### Band gap and surface energy of films that contain tellurium

The following table gives calculated values of band gap and surface energy for 17 films that contain tellurium. All calculations used PBE and were run in Quantum ESPRESSO 7.5.

| crystal | crystal structure | film | band gap (eV) | surface energy (J/m²) |
|---|---|---|---|---|
| RbCuTe(100) | P4/nmm | 7.1 Å | 0.9 | 0.10 |
| CdSn2Te2Se(010) | P2_1/m | 8.8 Å | 0.7 | 0.12 |
| BiSbTe3(100) | Immm | 9.1 Å | 0.0 | 0.14 |
| HgCdTe2(11-20) | R3m | 7.1 Å | 1.0 | 0.18 |
| Zn4CdTe5(100) | I-4m2 | 4.4 Å | 2.1 | 0.18 |
| BiSbTe2S(010) | C2/m | 8.4 Å | 0.9 | 0.19 |
| HgWTeO6(100) | P-42_1m | 5.3 Å | 3.0 | 0.20 |
| Na6SiTe(11-20) | P-6m2 | 5.3 Å | 0.0 | 0.21 |
| SrTe2(001) | Pa-3 | 15.9 Å | 1.5 | 0.22 |
| PdTe2(001) | Pa-3 | 13.5 Å | 0.0 | 0.23 |
| MgZnTe2(110) | Pmc2_1 | 11.6 Å | 2.0 | 0.24 |
| Cd3Te2S(100) | I-4m2 | 6.8 Å | 1.2 | 0.24 |
| Zn3Te2S(010) | Cm | 6.3 Å | 1.6 | 0.27 |
| Li2GaPTe(110) | P4/mmm | 5.1 Å | 0.0 | 0.29 |
| CoTe2(010) | Pnnm | 9.4 Å | 0.0 | 0.39 |
| TeO2(001) | P2_12_12_1 | 13.2 Å | 3.0 | 0.44 |
| CrFeTe2(010) | Imm2 | 11.4 Å | 0.0 | 0.61 |

Knowing the band gap of a crystal in this table says little about its surface energy. Reading down the surface energy column, the highest value is that of CrFeTe2(010), 0.61 J/m², and the lowest value is that of RbCuTe(100), 0.10 J/m².